Aluminium-doped crystals that contain silicon compared by substitution energy and density of states near the Fermi level

The table lists 9 aluminium-doped crystals that contain silicon with their substitution energy and density of states near the Fermi level. All values come from r2SCAN calculations run in VASP.

```
crystal   crystal structure                      defect  substitution energy (eV)  DOS within 0.4 eV of the Fermi level (states/eV per atom)
Ni2Si3             P6_3/mmc  Al-doped, cell of 30 atoms                     1.831                                                       0.26
HfVSi                P4/nmm  Al-doped, cell of 24 atoms                     1.694                                                       0.49
Zr5Si3             P6_3/mcm  Al-doped, cell of 48 atoms                     1.230                                                       0.48
NbReSi                P-62m  Al-doped, cell of 27 atoms                     0.638                                                       0.50
MoSiC2                 P3m1  Al-doped, cell of 32 atoms                     0.466                                                       0.40
Si9GeC2                  Cm  Al-doped, cell of 24 atoms                     0.324                                                       0.11
Si3Ge4Sn                 Cm  Al-doped, cell of 32 atoms                     0.192                                                       0.10
SiSn                     Cm  Al-doped, cell of 32 atoms                    -0.110                                                       0.11
Si5Pb                  P3m1  Al-doped, cell of 24 atoms                    -1.106                                                       0.09
```

In the table, Al-doped NbReSi has the highest density of states near the Fermi level. That value is 0.50 states/eV per atom. At the other end sits Al-doped Si5Pb, with 0.09 states/eV per atom. Now compare the substitution energy with the density of states near the Fermi level. Crystals whose substitution energy is higher mostly have a higher density of states near the Fermi level too. This is a tendency, not a strict rule. Not every pair follows this. For Al-doped Ni2Si3, the substitution energy is 1.831 eV, above the 0.638 eV of Al-doped NbReSi. But the density of states near the Fermi level of Al-doped Ni2Si3 is 0.26 states/eV per atom, which is lower than the 0.50 states/eV per atom of Al-doped NbReSi. Each defect is neutral. The energy is for atoms swapped with the pure elements.